Films that contain silicon and their calculated work function and surface energy

Listed below are the work function and surface energy of 10 films that contain silicon. The numbers come from calculations with PBEsol as the method and SIESTA as the code.

| crystal | crystal structure | film | work function (eV) | surface energy (J/m²) |
|---|---|---|---|---|
| CoSi(001) | P2_13 | 8.8 Å | 4.5 | 2.400 |
| HfTiSi4(010) | Amm2 | 5.4 Å | 4.3 | 2.349 |
| NiRuSi2(001) | P2_1 | 13.7 Å | 4.4 | 2.279 |
| HfTiSi2(100) | Pmn2_1 | 7.4 Å | 3.6 | 2.200 |
| ZrCuSi2(100) | P4/nmm | 3.7 Å | 4.5 | 2.096 |
| Pt2Si(100) | I4/mmm | 3.9 Å | 5.3 | 1.940 |
| NiSi2(111) | fluorite | 15.6 Å | 4.6 | 1.324 |
| Ni2SiGe(100) | P2_1 | 4.6 Å | 4.6 | 1.038 |
| CaSi2(11-20) | R-3m | 5.8 Å | 3.4 | 0.940 |
| Si2GeC(11-20) | P3m1 | 3.5 Å | 4.5 | 0.868 |

In these data the work function does not follow the surface energy in any evident way. Of all crystals in the table, CoSi(001) has the highest surface energy, at 2.400 J/m², and Si2GeC(11-20) the lowest, at 0.868 J/m².